The table holds calculated Young's modulus, lattice parameter a and elastic constant C12 for 14 crystals of the CsCl type. All runs used PET-OMAD-S in UPET.

```
crystal  Young's modulus (GPa)  a (Å)  C12 (GPa)
MnSi                     261.7   2.77     190.90
GaNi                      80.3   2.88     151.06
CuPd                     130.5   2.96     159.44
TiNi                      85.2   2.97     152.69
GaRu                     234.8   2.99     161.24
TiMo                      50.7   3.13     135.71
YRh                       86.2   3.38      94.35
ScAg                      85.8   3.38      74.56
LiMg                      38.3   3.41      21.09
LiTl                      41.8   3.42      25.54
YMg                       54.7   3.76      35.35
CaTl                      41.0   3.83      30.59
SrCd                      43.0   3.97      20.42
RbI                       18.0   4.35       5.70
```

I find the highest Young's modulus for MnSi (261.7 GPa) and the lowest for RbI (18.0 GPa). As a rule, the elastic constant C12 is higher where the Young's modulus is higher, with some exceptions. I note an exception in YRh and GaNi. The Young's modulus is 86.2 GPa for YRh and 80.3 GPa for GaNi, and the elastic constant C12 is 94.35 GPa and 151.06 GPa, so the elastic constant C12 of YRh is lower. I note that TiNi and ScAg are close in Young's modulus, 85.2 GPa versus 85.8 GPa, yet far apart in elastic constant C12, 152.69 GPa versus 74.56 GPa.